Using r2SCAN in VASP, we calculated the minimum direct gaps of 8 crystals that contain sodium, and the results are collected in the table below. Before any of these values were calculated, the structures were relaxed using PBE. Mean atomic masses come straight from the formulae rather than from the calculations.

```
crystal    structure  minimum direct gap (eV)  mean atomic mass (u)
Cs5NaSe3       P-62m                    1.558                102.72
Na3Sb       P6_3/mmc                    0.943                 47.68
Na6BrClO2     P4/mmm                    2.496                 28.53
NaNbAl2O6       P4mm                    0.912                 26.59
Na2TaSbO6        R-3                    3.389                 44.47
NaAuO2          C2/m                    1.834                 62.99
Na2Hf2O5      P4/mmm                    2.894                 53.66
Na6IBrO2      P4/mmm                    2.490                 37.67
```

The minimum direct gap spans the range from 0.912 eV for NaNbAl2O6 to 3.389 eV for Na2TaSbO6. The mean atomic mass and the minimum direct gap show no clear relation to each other here.